Crystals of space group I4/mmm that contain aluminium compared by mean nearest-neighbour distance and basal-plane product of resistivity and mean free path

This table covers 8 crystals of space group I4/mmm that contain aluminium. For each, it gives the mean nearest-neighbour distance and basal-plane product of resistivity and mean free path, calculated with r2SCAN in the unnamed plane-wave code.

```
crystal,mean nearest-neighbour distance (Å),basal-plane product of resistivity and mean free path (×10⁻¹⁶ Ω m²)
TiTaAl2,2.81,11.0
TiAl2,2.79,11.5
HfAl3,2.77,14.9
Al3Cu,2.75,5.9
TiAl3,2.74,14.0
Al4Cu,2.68,6.8
TiAl4Cu,2.63,13.0
Al3Os2,2.56,12.4
```

Here, knowing the mean nearest-neighbour distance says little about the basal-plane product of resistivity and mean free path.